## Bulk modulus, elastic constant C11 and mean nearest-neighbour distance across crystals of space group P-4m2

Values for bulk modulus, elastic constant C11 and mean nearest-neighbour distance of 15 crystals of space group P-4m2 come from PET-OMat-S+D3(BJ) calculations run in UPET.

| crystal | bulk modulus (GPa) | C11 (GPa) | mean nearest-neighbour distance (Å) |
|---|---|---|---|
| Ga3InN4 | 160 | 305.35 | 1.9882 |
| YGaN2 | 131 | 227.52 | 2.0734 |
| YScN2 | 128 | 192.99 | 2.1579 |
| Ga3InP4 | 76 | 140.84 | 2.3878 |
| AlInP2 | 76 | 134.78 | 2.4156 |
| ZrTiCo2As2 | 161 | 286.94 | 2.4391 |
| Ga3InAs4 | 63 | 112.84 | 2.4912 |
| GaIn5P6 | 67 | 118.48 | 2.5082 |
| AlGaIn2As4 | 62 | 109.31 | 2.5177 |
| ZrTiCo2Sb2 | 147 | 254.86 | 2.5582 |
| Cd4TeS3 | 53 | 80.12 | 2.5844 |
| ZrTiCo2Bi2 | 132 | 222.90 | 2.6173 |
| Cd2TeS | 48 | 74.15 | 2.6330 |
| Ga3InSb4 | 48 | 85.85 | 2.6841 |
| InAlSb2 | 45 | 79.82 | 2.7167 |

- The bulk modulus and the elastic constant C11 tend to move together: higher bulk modulus, higher elastic constant C11.
- One exception is ZrTiCo2As2. Its bulk modulus is higher than that of Ga3InN4 (161 GPa vs 160 GPa), but its elastic constant C11 is lower (286.94 GPa vs 305.35 GPa).
- For the 3 entries that contain zirconium, the bulk modulus averages 147 GPa. The remaining ones average 80 GPa.